Each of the 6 films with (0001) faces that contain sulfur below is given with its mean nearest-neighbour distance and surface energy. These were calculated with PET-OMat-S in UPET.

| crystal | crystal structure | film | mean nearest-neighbour distance (Å) | surface energy (J/m²) |
|---|---|---|---|---|
| Ni3S2(0001) | R32 | 9.3 Å | 2.2204 | 1.13 |
| V3S4(0001) | P6_3/m | 4.8 Å | 2.2712 | 0.84 |
| CuS(0001) | P6_3/mmc | 13.7 Å | 2.2100 | 0.59 |
| Al2S3(0001) | R-3c | 5.4 Å | 2.2486 | 0.36 |
| Lu2S3(0001) | R-3c | 12.0 Å | 2.6160 | 0.27 |
| In2S3(0001) | R-3c | 11.7 Å | 2.5901 | 0.08 |

Crystals with a higher surface energy mostly have a smaller mean nearest-neighbour distance. Not every pair fits. For Ni3S2(0001) the surface energy is 1.13 J/m², for CuS(0001) it is 0.59 J/m², so Ni3S2(0001) has the higher surface energy. Its mean nearest-neighbour distance, 2.2204 Å, is still larger than that of CuS(0001), 2.2100 Å.